Crystals that contain oxygen: bulk modulus, transverse speed of sound and Poisson's ratio

So what's in the table: 8 crystals that contain oxygen, with bulk modulus, transverse speed of sound and Poisson's ratio for each, worked out using MACE-MPA-0 in MACE.

```
crystal            bulk modulus (GPa)  transverse speed of sound (km/s)  Poisson's ratio
TaSbO5 (P1)                    181.58                               3.6             0.31
NaScZr2O6 (Fm-3m)              157.33                               4.2             0.31
InTlB2O6 (R-3)                 132.35                               2.9             0.32
LaSc2TiO6 (R3)                 134.48                               3.2             0.33
HfCdCu2O4 (C2/m)               101.17                               2.0             0.38
YTaO4 (P2_1)                   157.40                               3.2             0.29
KScTi2O6 (Fm-3m)               182.02                               5.0             0.27
TiZnO3 (Pna2_1)                138.69                               3.6             0.30
```

HfCdCu2O4 has the highest Poisson's ratio here, 0.38. At the other end is KScTi2O6, with 0.27. Crystals with a higher bulk modulus mostly have a lower Poisson's ratio. It doesn't hold for TaSbO5 compared with TiZnO3. Its bulk modulus is higher (181.58 GPa against 138.69 GPa), yet its Poisson's ratio, at 0.31, is higher than that of TiZnO3, at 0.30.

One caveat: whether all of these crystals can be made is not something this kind of calculation shows, and some exist only on paper.